Table of ionisation energy, band gap, mean nearest-neighbour distance and surface energy for films that contain oxygen

Listed below are the ionisation energy, band gap, mean nearest-neighbour distance and surface energy of 11 films that contain oxygen. All values were obtained from PBEsol calculations in VASP.

| crystal | crystal structure | film | ionisation energy (eV) | band gap (eV) | mean nearest-neighbour distance (Å) | surface energy (J/m²) |
|---|---|---|---|---|---|---|
| NbPO5(100) | P4/nmm | 6.5 Å | 8.06 | 2.698 | 1.615 | 1.13 |
| HfO2(100) | rutile | 7.2 Å | 7.56 | 3.776 | 1.996 | 1.45 |
| V2Cd2O7(110) | C2/m | 10.9 Å | 7.24 | 2.603 | 1.803 | 0.45 |
| LiBO2(010) | P2_1/c | 6.6 Å | 6.35 | 5.244 | 1.486 | 0.61 |
| ZnBe3O4(110) | Amm2 | 6.4 Å | 6.07 | 2.486 | 1.605 | 1.32 |
| LiInO2(11-20) | R-3m | 4.8 Å | 5.11 | 1.175 | 2.009 | 1.51 |
| AlGaCu2O4(001) | Pnnm | 4.4 Å | 4.74 | 0.924 | 1.816 | 1.34 |
| MgPbO2(100) | P4/nmm | 6.0 Å | 4.69 | 1.547 | 2.120 | 0.77 |
| YZnPO(11-20) | R-3m | 5.8 Å | 4.32 | 1.185 | 2.259 | 1.10 |
| NaAgO(110) | I4/mmm | 6.6 Å | 3.98 | 1.547 | 2.126 | 0.33 |
| LaZnSbO(100) | P4/nmm | 4.2 Å | 3.57 | 0.535 | 2.412 | 0.68 |

With some exceptions, the crystals with a larger mean nearest-neighbour distance are those with a lower ionisation energy. One deviation concerns HfO2(100) and ZnBe3O4(110): with 1.996 Å against 1.605 Å, HfO2(100) has the larger mean nearest-neighbour distance, yet its ionisation energy, 7.56 eV, is higher than the 6.07 eV of ZnBe3O4(110). Likewise, the mean nearest-neighbour distance of NbPO5(100) (1.615 Å) is larger than that of LiBO2(010) (1.486 Å), while the ionisation energy of NbPO5(100) (8.06 eV) is higher than that of LiBO2(010) (6.35 eV). The highest ionisation energy in the table is found for NbPO5(100), with 8.06 eV. The lowest ionisation energy is that of LaZnSbO(100), with 3.57 eV. The mean nearest-neighbour distance is almost equal for V2Cd2O7(110) and AlGaCu2O4(001), at 1.803 Å and 1.816 Å. The ionisation energy, in contrast, is 7.24 eV for V2Cd2O7(110) and 4.74 eV for AlGaCu2O4(001).